We ran PBE calculations in SIESTA for 9 crystals that contain scandium, and the table shows the resulting formation energy and band gap. The mean atomic mass column needs no calculation of its own, since the formula fixes it.

```
crystal,mean atomic mass (u),formation energy (eV/atom),band gap (eV)
Y3ScO6 (Cm),40.77,-3.657,3.79
ScAlInBiO6 (R3),49.17,-2.191,3.03
Sc5GaN6 (P-6m2),31.55,-1.727,1.01
Sc4Al2GaN7 (I4mm),28.68,-1.572,0.29
Sc3InN4 (Pm-3m),38.21,-1.557,0.54
ScZr2HfN (Cmc2_1),83.98,-0.805,0.00
ScP2 (P6/mmm),35.63,-0.547,0.00
LiScC2 (P4/nmm),18.98,-0.348,0.00
MgSc3Ag4 (Im-3m),73.83,-0.270,0.00
```

As a rule of thumb for this set, the larger the band gap, the lower the formation energy, with some exceptions. The trend does not hold for Sc3InN4 and Sc4Al2GaN7. Sc3InN4 has a larger band gap than Sc4Al2GaN7 (0.54 eV and 0.29 eV). Its formation energy of -1.557 eV/atom is still higher than the -1.572 eV/atom of Sc4Al2GaN7.